Table: maximum shift of a host atom, defect formation energy and outward shift of the neighbours for cobalt vacancies

This table lists the maximum shift of a host atom, defect formation energy and outward shift of the neighbours of 10 cobalt vacancies. All values were calculated with SevenNet-l3i5 in SevenNet.

```
crystal,crystal structure,defect,max. shift of a host atom (Å),defect formation energy (eV),mean outward shift of neighbours (Å)
Al5Co,P2/m,"Co vacancy, +2% biaxial strain in the (001) plane, cell of 23 atoms",0.283,0.8,0.07
Al5Co4Ni,P4/m,"Co vacancy, cell of 29 atoms",0.074,0.9,-0.04
Al9Co7,Pm-3m,"Co vacancy (site 2 of 3), cell of 31 atoms",0.066,1.1,-0.01
Al2CoAg,P4/mmm,"Co vacancy, cell of 31 atoms",0.101,1.2,-0.04
Al4CoCu2Ir,Cmm2,"Co vacancy, cell of 31 atoms",0.113,1.2,0.03
GaFe2Co3,P4/mmm,"Co vacancy (next to 6 Co and 8 Fe), cell of 23 atoms",0.121,1.3,-0.03
FeCo3,Cu3Au type,"Co vacancy, cell of 31 atoms",0.049,1.5,-0.03
ZrCo2,cubic Laves,"Co vacancy, cell of 23 atoms",0.037,1.5,-0.04
TaNbCo4,F-43m,"Co vacancy, cell of 23 atoms",0.135,1.6,-0.11
CoNiSi4,R-3m,"Co vacancy, cell of 23 atoms",0.103,2.1,-0.06
```

The defect formation energy and the outward shift of the neighbours tend to move in opposite directions in this table. A crystal with a higher defect formation energy will most often have a smaller outward shift of the neighbours. A few may break the pattern. Here is a case that breaks the rule. The Co vacancy in Al4CoCu2Ir has a defect formation energy of 1.2 eV, the Co vacancy in Al5Co4Ni one of 0.9 eV. So the defect formation energy is higher for the Co vacancy in Al4CoCu2Ir. Its outward shift of the neighbours is 0.03 Å, though, and that is larger than −0.04 Å for the Co vacancy in Al5Co4Ni. For the Co vacancy in CoNiSi4 the defect formation energy is 2.1 eV. No crystal in the table goes above that. For the Co vacancy in Al5Co it is 0.8 eV, and none goes below. Now group the crystals. Take the 5 that contain aluminium. Their defect formation energy averages 1.0 eV. For the rest, the average is 1.6 eV.